Here are the volume per atom and elastic constant C12 of 9 crystals that contain rubidium, as obtained from MACE-MPA-0+D3(BJ) calculations with MACE 0.3.16.

```json
[
  {"crystal": "RbScH4", "structure": "I-4m2", "volume per atom (Å³)": 15.67, "C12 (GPa)": 94},
  {"crystal": "RbLiNb2O6", "structure": "R3", "volume per atom (Å³)": 16.08, "C12 (GPa)": 67},
  {"crystal": "RbNaSeO4", "structure": "P-3m1", "volume per atom (Å³)": 16.32, "C12 (GPa)": 24},
  {"crystal": "Rb3AuO2", "structure": "R-3c", "volume per atom (Å³)": 24.97, "C12 (GPa)": 21},
  {"crystal": "RbKSn2O3", "structure": "R-3m", "volume per atom (Å³)": 23.08, "C12 (GPa)": 21},
  {"crystal": "RbNiCl3", "structure": "P6_3/mmc", "volume per atom (Å³)": 24.92, "C12 (GPa)": 13},
  {"crystal": "RbF", "structure": "rock salt", "volume per atom (Å³)": 22.42, "C12 (GPa)": 10},
  {"crystal": "CsRbPb2Cl6", "structure": "P4/mmm", "volume per atom (Å³)": 36.41, "C12 (GPa)": 10},
  {"crystal": "CsRbPb2Br6", "structure": "P4/mmm", "volume per atom (Å³)": 41.65, "C12 (GPa)": 8}
]
```

Of all entries, RbScH4 has the highest elastic constant C12 (94 GPa), while the elastic constant C12 of CsRbPb2Br6 is lowest (8 GPa). There is a tendency for the volume per atom to be smaller where the elastic constant C12 is higher. The trend breaks for Rb3AuO2 and RbF. Although Rb3AuO2 has the higher elastic constant C12 of the two (21 GPa and 10 GPa), its volume per atom is larger, at 24.97 Å³ against 22.42 Å³.